**Calculated minimum direct gap and effective hole mass of crystals of three elements**

We calculate the minimum direct gap and effective hole mass of 14 crystals of three elements with LDA, using SIESTA, and collect the results in the table below. We relax the crystal structures with PBE before these calculations.

| crystal | minimum direct gap (eV) | hole mass (mₑ) |
|---|---|---|
| ScAl3O6 (P-3m1) | 4.07 | 0.8 |
| Hf3TiO8 (Pmm2) | 2.76 | 1.7 |
| Si7SnC8 (P3m1) | 2.58 | 0.6 |
| YAl5N6 (P3m1) | 2.53 | 0.9 |
| Sc2HgS4 (P-42m) | 1.57 | 1.5 |
| Sc3InN4 (C2/m) | 1.37 | 0.6 |
| Sc3Ga2N5 (C2/m) | 1.28 | 0.4 |
| BePdF6 (R-3) | 1.28 | 3.1 |
| SiCO4 (P4/nbm) | 1.23 | 1.7 |
| Nb2Pb2O7 (Fd-3m) | 1.13 | 1.8 |
| ScInN2 (P-3m1) | 1.03 | 0.4 |
| In2HgS4 (P-42m) | 0.97 | 0.8 |
| Ag3PO4 (C2/c) | 0.86 | 1.6 |
| Al4GaSb5 (R3m) | 0.47 | 0.1 |

Across the table, effective hole mass and minimum direct gap vary without a clear pattern between them. A mean effective hole mass of 0.6 mₑ holds for the 4 crystals that contain nitrogen, against 1.4 mₑ for the remaining ones. The table places BePdF6 at one end of the effective hole mass range, with 3.1 mₑ, and Al4GaSb5 at the other, with 0.1 mₑ.